Here are 7 point defects in crystals that contain chlorine with their outward shift of the neighbours, defect formation energy and maximum shift of a host atom. None of these numbers were measured. They come from MACE-MPA-0+D3(BJ) calculations run in MACE.

```
crystal    crystal structure                                       defect  mean outward shift of neighbours (Å)  defect formation energy (eV)  max. shift of a host atom (Å)
RbNiCl3             P6_3/mmc                 Rb vacancy, cell of 29 atoms                                  0.04                         4.106                            0.0
Nb2Br5Cl3                 Cm   Cl vacancy (site 2 of 3), cell of 29 atoms                                  0.26                         2.631                            0.3
ZrI2Cl2                 P2/c                  I vacancy, cell of 29 atoms                                  0.65                         2.191                            0.7
Li6ZnCl8               Fm-3m   Cl vacancy (6-fold site), cell of 29 atoms                                  0.17                         3.574                            0.2
Li6MgCl8               Fm-3m   Cl vacancy (6-fold site), cell of 29 atoms                                  0.18                         3.695                            0.2
KLaCl4                  R-3m  Cl vacancy (10-fold site), cell of 23 atoms                                 −0.13                         3.605                            0.5
K4NaCl5                 I4/m                  K vacancy, cell of 29 atoms                                  0.13                         3.732                            0.2
```

In most cases, the crystal with the larger maximum shift of a host atom has the lower defect formation energy. The Cl vacancy in KLaCl4 and the Cl vacancy in Nb2Br5Cl3 go against the trend. The maximum shift of a host atom is 0.5 Å for the Cl vacancy in KLaCl4 and 0.3 Å for the Cl vacancy in Nb2Br5Cl3. But the defect formation energy is 3.605 eV for the Cl vacancy in KLaCl4 and 2.631 eV for the Cl vacancy in Nb2Br5Cl3, so it is higher for the Cl vacancy in KLaCl4. The Rb vacancy in RbNiCl3 has the highest defect formation energy in the table, at 4.106 eV. The I vacancy in ZrI2Cl2 has the lowest, at 2.191 eV. These are neutral defects. The energies count atoms as coming from, or going to, the pure elements.